Calculated net spin moment per atom and volume per atom of crystals that contain manganese

The table lists the net spin moment per atom and volume per atom of 8 crystals that contain manganese, calculated with PBE in the unnamed plane-wave code. Unlike the calculated columns, the mean atomic mass comes from the formula.

| crystal | net moment per atom (μB) | mean atomic mass (u) | volume per atom (Å³) |
|---|---|---|---|
| Mn3Co3Pt2 (P4mm) | 2.059 | 91.47 | 13.4 |
| Mn6InAuC2 (P4/mmm) | 1.440 | 66.54 | 12.4 |
| MnCo2Ni2Pt2Ru (P4/mmm) | 1.119 | 97.68 | 12.9 |
| Mn3Ni3BiP2 (P-6) | 0.959 | 67.98 | 13.5 |
| LaMn2Si2 (I4/mmm) | 0.716 | 60.99 | 17.1 |
| Na4MnTe2Cl2 (I4/mmm) | 0.546 | 52.56 | 26.9 |
| MnGe2 (I4/mcm) | 0.518 | 66.73 | 14.8 |
| Mn2PCl (P-6m2) | 0.000 | 44.08 | 17.3 |

Values of volume per atom range from 12.4 Å³ for Mn6InAuC2 to 26.9 Å³ for Na4MnTe2Cl2. Across the table, a larger net spin moment per atom generally occurs with a smaller volume per atom. Mn3Co3Pt2 runs against this trend: its net spin moment per atom is larger than that of Mn6InAuC2 (2.059 μB against 1.440 μB), yet its volume per atom is larger (13.4 Å³ against 12.4 Å³).